This entry collects the band gaps of 12 crystals of space group P3m1 that contain nitrogen. The values are results of optB88-vdW calculations performed with CP2K 2026.2. The crystal structures had previously been relaxed with PBEsol, and these calculations were made on the relaxed structures. The mean atomic mass given in the table is determined by the composition alone and does not derive from the calculations.

| crystal | mean atomic mass (u) | band gap (eV) |
|---|---|---|
| Al2GaBN4 | 23.82 | 3.51 |
| Sc3Al2GaN6 | 28.55 | 2.56 |
| AlGaPN | 35.42 | 0.00 |
| ScGaN2 | 35.67 | 2.40 |
| Y3Al2GaN6 | 39.54 | 1.43 |
| Sc3AlIn2N6 | 39.63 | 0.73 |
| Al2GaIn3N6 | 46.02 | 0.40 |
| AlGaAsN | 46.41 | 0.00 |
| YScInN3 | 48.45 | 1.21 |
| GaInN2 | 53.14 | 0.24 |
| YZr3HfAlN2 | 74.51 | 0.00 |
| TaNbN2 | 75.47 | 0.00 |

The mean atomic mass generally decreases as the band gap increases. Where the band gap is larger, the mean atomic mass is for the most part lower. An exception is found in YScInN3 and AlGaPN. The band gap of YScInN3 is larger (1.21 eV against 0.00 eV), but its mean atomic mass, at 48.45 u, is higher than that of AlGaPN, at 35.42 u.